Below are calculated values of the electron affinity, minimum direct gap and ionisation energy for 7 films with (010) faces. The method is r2SCAN+D3(BJ), and the program is the unnamed code. These calculations start from structures relaxed with PBEsol.

```
crystal             crystal structure    film  electron affinity (eV)  minimum direct gap (eV)  ionisation energy (eV)
RbTlTe(010)                      Pnma   5.1 Å                   1.129                     1.79                   2.919
AlGa2In3As3P3(010)                 Cm  12.2 Å                   3.975                     1.56                   5.265
CaZrS3(010)                      Pnma   7.4 Å                   4.011                     1.65                   5.662
MgZnCdO3(010)                      Cm  10.0 Å                   4.179                     1.75                   5.879
GaInN2(010)                        Cm   5.0 Å                   4.591                     0.93                   5.522
CdSbS2Br(010)                    C2/m   5.9 Å                   4.666                     1.33                   5.993
GeSn2N4(010)                   P2_1/m   6.6 Å                   5.371                     0.72                   6.071
```

The electron affinity ranges from 1.129 eV for RbTlTe(010) to 5.371 eV for GeSn2N4(010). In most cases, a larger electron affinity goes with a higher ionisation energy. GaInN2(010) and CaZrS3(010) go against this tendency. The electron affinity of GaInN2(010) is larger, 4.591 eV against 4.011 eV. Yet its ionisation energy is lower, 5.522 eV against 5.662 eV.